Here are the calculated Fermi velocity and formation energy of 11 crystals that contain tin. Method: PBEsol, run in CP2K 2026.2. Unlike the other columns, the mean atomic mass follows directly from the formula.

```
crystal   structure  mean atomic mass (u)  mean Fermi velocity (×10⁵ m/s)  formation energy (eV/atom)
Si2Sn        I4/mmm                  58.3                          12.130                       0.360
GeSn          I-4m2                  95.7                          12.313                       0.091
AgSn2        I4/mmm                 115.1                          10.275                       0.024
LiZnSn2       P-3m1                  77.4                           9.185                      -0.110
Na3Sn        I4/mmm                  46.9                           7.357                      -0.121
LiMgAgSn      F-43m                  64.5                           8.959                      -0.281
InAuPdSn       P3m1                 134.2                           8.367                      -0.333
SrAlSn        P-6m2                  77.8                           6.973                      -0.387
ZnSnSe2        R-3m                  85.5                           6.131                      -0.388
PdSn      NiAs type                 112.6                           8.677                      -0.450
ScPd2Sn     Heusler                  94.1                           4.917                      -0.867
```

The Fermi velocity and the formation energy mostly go together: a higher Fermi velocity usually means a higher formation energy. Not all crystals follow this. PdSn has a higher Fermi velocity than Na3Sn, 8.677 ×10⁵ m/s against 7.357 ×10⁵ m/s. Its formation energy, -0.450 eV/atom, is still lower than the -0.121 eV/atom of Na3Sn.